For 9 point defects in crystals that contain sulfur, the change in volume per atom, substitution energy and distance to the site's neighbours were calculated with r2SCAN+rVV10, using the unnamed plane-wave code, and are collected in the table below.

| crystal | crystal structure | defect | change in volume (%) | substitution energy (eV) | mean distance to neighbours (Å) |
|---|---|---|---|---|---|
| Pt2Sn3S10 | C2/m | Br-doped, cell of 45 atoms | 0.87 | 0.5 | 2.8447 |
| ZrHf3S8 | P-3m1 | Ta-doped, cell of 36 atoms | -1.25 | 2.4 | 2.4873 |
| AlAgHg2S4 | I-42m | Sb-doped, cell of 32 atoms | 2.12 | 1.9 | 2.6660 |
| SnS | Pnma | Ir-doped, cell of 32 atoms | -2.11 | 2.5 | 2.3904 |
| WS2 | P6_3/mmc | Ba-doped, cell of 24 atoms | 7.46 | 6.6 | 2.7298 |
| W2Mo2TeS7 | P3m1 | N-doped, cell of 36 atoms | -1.12 | 2.0 | 2.0074 |
| WMo3Te4S4 | P3m1 | Cl-doped, cell of 48 atoms | 0.49 | 0.8 | 2.5430 |
| WMoTe2S2 | P-6m2 | Br-doped, −1.6% biaxial strain in the (0001) plane, cell of 24 atoms | 1.02 | 1.1 | 2.6558 |
| ZnS | P6_3mc | Sn-doped, cell of 32 atoms | 3.27 | 2.7 | 2.6822 |

Crystals with a larger distance to the site's neighbours tend to have a larger change in volume per atom as well, though not without exception. An exception can be seen in Br-doped Pt2Sn3S10 and Sb-doped AlAgHg2S4. With a distance to the site's neighbours of 2.8447 Å against 2.6660 Å, Br-doped Pt2Sn3S10 has the larger distance to the site's neighbours, and still its change in volume per atom is smaller: 0.87 % against 2.12 % for Sb-doped AlAgHg2S4. With 7.46 %, the change in volume per atom of Ba-doped WS2 is the largest in the table. The change in volume per atom of Ir-doped SnS, -2.11 %, is the smallest. All defects are taken as neutral. Their energies refer to atoms exchanged with the pure elements.